Reading a table of films that contain nickel: work function, density of states near the Fermi level and net spin moment per atom

We begin with a table of 14 films that contain nickel, giving the work function, density of states near the Fermi level and net spin moment per atom of each as calculated with LDA in the program SIESTA 5.4.2. All geometries were taken from earlier relaxations with PBEsol.

| crystal | crystal structure | film | work function (eV) | DOS within 0.2 eV of the Fermi level (states/eV per atom) | net moment per atom (μB) |
|---|---|---|---|---|---|
| Ni3Pd(110) | Pmmm | 8.3 Å | 5.36 | 1.82 | 0.576 |
| Co2NiMo2(110) | I4/mmm | 3.7 Å | 4.44 | 1.41 | 0.662 |
| CoNiSi2(110) | Pmm2 | 4.3 Å | 5.05 | 0.77 | 0.000 |
| NiPd(10-10) | R-3m | 3.8 Å | 5.03 | 1.90 | 0.579 |
| MnFeNiPd(110) | Pmm2 | 6.4 Å | 4.86 | 0.92 | 1.912 |
| Fe2Ni3(100) | C2/m | 3.6 Å | 4.62 | 1.30 | 1.569 |
| MnFe3NiPt(110) | P4mm | 3.6 Å | 4.65 | 1.22 | 2.254 |
| FeNi3(111) | Cu3Au type | 4.0 Å | 5.04 | 1.15 | 1.157 |
| Co4NiPd2(100) | – | 10 Å, Ni at the surface | 4.37 | 1.20 | 1.178 |
| Co2Ni3(001) | Immm | 6.1 Å | 4.26 | 1.26 | 1.124 |
| FeNiB(010) | Ima2 | 10.0 Å | 3.84 | 0.84 | 0.759 |
| FeCo2Ni(110) | P4/mmm | 5.2 Å | 4.79 | 1.44 | 1.707 |
| MnFe2Ni3(001) | P2/m | 12.2 Å | 4.95 | 1.20 | 1.548 |
| Fe3NiB2(110) | Fmm2 | 5.4 Å | 4.56 | 0.82 | 1.054 |

Of all the crystals listed, Ni3Pd(110) has the largest work function (5.36 eV) and FeNiB(010) the smallest (3.84 eV). No clear tendency links the work functions to the net spin moments per atom of these crystals. With work functions of 5.05 eV and 5.04 eV, CoNiSi2(110) and FeNi3(111) are close in work function. Their net spin moments per atom, however, are 0.000 μB and 1.157 μB respectively.